Table of band gap and mean nearest-neighbour distance for films that contain chlorine

We ran PBEsol calculations in Quantum ESPRESSO 7.5 for 9 films that contain chlorine. The table shows the resulting band gap and mean nearest-neighbour distance.

\begin{tabular}{lrrrr}
\hline
crystal & crystal structure & film & band gap (eV) & mean nearest-neighbour distance (Å) \\
\hline
LiCl(110) & rock salt & 14.3 Å & 5.20 & 2.437 \\
KClO3(010) & – & 8 Å, O at the surface & 5.04 & 1.737 \\
K3Na2Cl5(010) & Immm & 6.1 Å & 4.97 & 2.906 \\
NaCl(110) & rock salt & 21.8 Å & 4.39 & 2.769 \\
LaCl3(0001) & P6\_3/m & 6.5 Å & 3.76 & 2.774 \\
PbCl2(010) & Pnma & 6.7 Å & 2.70 & 2.793 \\
Zn2NCl(010) & Pna2\_1 & 10.9 Å & 2.15 & 1.974 \\
Li4NCl(11-20) & R-3m & 7.2 Å & 1.47 & 2.005 \\
CuCl(110) & zinc blende & 5.6 Å & 1.44 & 2.243 \\
\hline
\end{tabular}

In this table, band gap and mean nearest-neighbour distance show no clear relation. The mean nearest-neighbour distance is largest for K3Na2Cl5(010) (2.906 Å) and smallest for KClO3(010) (1.737 Å). For KClO3(010) and K3Na2Cl5(010), the band gap is close: 5.04 eV versus 4.97 eV. The mean nearest-neighbour distance is not close: 1.737 Å versus 2.906 Å.